The table below lists transverse speed of sound, lattice parameter c and elastic constant C12 for 7 crystals of space group P6_222 that contain silicon, calculated with PBEsol in VASP 6.6.1.

```json
[
  {"crystal": "MoSi2", "transverse speed of sound (km/s)": 5.0, "c (Å)": 6.57, "C12 (GPa)": 81},
  {"crystal": "CrSi2", "transverse speed of sound (km/s)": 5.7, "c (Å)": 6.32, "C12 (GPa)": 74},
  {"crystal": "WSi2", "transverse speed of sound (km/s)": 4.0, "c (Å)": 6.61, "C12 (GPa)": 86},
  {"crystal": "VSi2", "transverse speed of sound (km/s)": 5.8, "c (Å)": 6.32, "C12 (GPa)": 62},
  {"crystal": "TaSi2", "transverse speed of sound (km/s)": 4.1, "c (Å)": 6.56, "C12 (GPa)": 83},
  {"crystal": "TiSi2", "transverse speed of sound (km/s)": 5.4, "c (Å)": 6.54, "C12 (GPa)": 58},
  {"crystal": "NbSi2", "transverse speed of sound (km/s)": 5.1, "c (Å)": 6.57, "C12 (GPa)": 79}
]
```

- Transverse speed of sound and lattice parameter c tend to move in opposite directions: where transverse speed of sound is higher, lattice parameter c is usually smaller.
- The tendency does not hold for NbSi2 and TaSi2. With transverse speed of sound values of 5.1 km/s and 4.1 km/s, the lattice parameter c of NbSi2 is larger: 6.57 Å against 6.56 Å.
- Replacing one element by the next heavier one in its group raises lattice parameter c each time: CrSi2 6.32 Å, MoSi2 6.57 Å, WSi2 6.61 Å.